Table of density, formation energy, mean nearest-neighbour distance and density of states near the Fermi level for crystals of space group Pm that contain silicon

I ran r2SCAN calculations in VASP 6.6.1 for 9 crystals of space group Pm that contain silicon, and the table gives their density, formation energy, mean nearest-neighbour distance and density of states near the Fermi level. These results say nothing about whether every crystal here can be made. Some are known only from calculations.

| crystal | density (g/cm³) | formation energy (eV/atom) | mean nearest-neighbour distance (Å) | DOS within 0.2 eV of the Fermi level (states/eV per atom) |
|---|---|---|---|---|
| NiPd2IrSi4 | 8.553 | -0.5644 | 2.37 | 0.23 |
| Si2Ge3Pb2C | 6.388 | 0.3955 | 2.25 | 0.10 |
| ZrHf3Si4 | 8.985 | -0.8854 | 2.58 | 0.22 |
| CoPt3Si3Ge | 11.487 | -0.5826 | 2.36 | 0.27 |
| Ni3IrSi3Ge | 8.426 | -0.4786 | 2.31 | 0.25 |
| NiPtRu2Si4 | 8.733 | -0.6250 | 2.38 | 0.17 |
| HfTi2WSi4 | 7.873 | -0.5811 | 2.49 | 0.48 |
| HfNi2PtSi4 | 8.697 | -0.4847 | 2.35 | 0.38 |
| Zr3HfSi2Ge2 | 7.526 | -0.8948 | 2.64 | 0.24 |

The formation energy is highest for Si2Ge3Pb2C (0.3955 eV/atom) and lowest for Zr3HfSi2Ge2 (-0.8948 eV/atom). Where the formation energy is higher, the mean nearest-neighbour distance is mostly smaller. The tendency does not hold for NiPd2IrSi4 and CoPt3Si3Ge. With -0.5644 eV/atom against -0.5826 eV/atom, NiPd2IrSi4 has the higher formation energy, but its mean nearest-neighbour distance, 2.37 Å, is larger than that of CoPt3Si3Ge, 2.36 Å.